## Formation energy and density of crystals that contain bromine

Each of the 10 crystals that contain bromine in this table has its formation energy and density from a PBE+D3(BJ) calculation run in the unnamed code.

\begin{tabular}{lrrr}
\hline
crystal & structure & formation energy (eV/atom) & density (g/cm³) \\
\hline
TaMoBr2N2 & P-6m2 & -0.0853 & 8.34 \\
Bi2IBr & C2/m & -0.5570 & 6.94 \\
In2Bi2As3Br3 & Cm & -0.3771 & 6.39 \\
InAgBr4 & P3m1 & -0.6223 & 5.49 \\
CdBrCl & Cm & -1.1392 & 4.62 \\
TiBr3 & R-3 & -1.4350 & 4.49 \\
NaLiNb2Br12 & Pc & -1.2562 & 4.24 \\
Be2IBr3 & Cm & -1.0791 & 3.72 \\
Sb2Br3Cl3 & Pm & -0.8451 & 3.69 \\
Ti2Br3Cl3 & Pm & -1.5859 & 3.53 \\
\hline
\end{tabular}

Ti2Br3Cl3 has the lowest formation energy in the set, −1.5859 eV/atom, while that of TaMoBr2N2 is the highest, at −0.0853 eV/atom. A higher density generally goes with a higher formation energy here, although individual crystals may not follow it. One pair that goes against it is TiBr3 and Sb2Br3Cl3. Although TiBr3 has the higher density, 4.49 g/cm³ compared with 3.69 g/cm³, its formation energy of −1.4350 eV/atom is lower than the −0.8451 eV/atom of Sb2Br3Cl3. Splitting the table helps: the 3 entries that contain chlorine average −1.1901 eV/atom in formation energy, the remaining ones −0.7731 eV/atom.